For 7 films with (110) faces I give here the band gap, ionisation energy and electron affinity. The values come from my own calculations with r2SCAN, run in GPAW. Before these calculations I relaxed the crystal structures with a different method, PBEsol.

| crystal | crystal structure | film | band gap (eV) | ionisation energy (eV) | electron affinity (eV) |
|---|---|---|---|---|---|
| GaP(110) | zinc blende | 5.8 Å | 0.614 | 5.6 | 5.0 |
| Cd2TeS(110) | – | 9 Å, S at the surface | 1.428 | 5.7 | 4.3 |
| InAs(110) | – | 9 Å, As at the surface | 1.181 | 5.1 | 4.0 |
| HfC(110) | zinc blende | 3.5 Å | 0.842 | 3.8 | 3.0 |
| YScN2(110) | P4/mmm | 11.7 Å | 0.386 | 3.3 | 2.9 |
| LiAlH4(110) | P-43m | 8.5 Å | 4.242 | 7.0 | 2.7 |
| RbBr(110) | rock salt | 14.5 Å | 4.520 | 5.8 | 1.2 |

The band gap ranges from 0.386 eV for YScN2(110) to 4.520 eV for RbBr(110). Where one crystal has a higher ionisation energy than another, its band gap is usually larger too. The band gap of GaP(110) is smaller than that of InAs(110) (0.614 eV against 1.181 eV), even though GaP(110) has the higher ionisation energy (5.6 eV against 5.1 eV).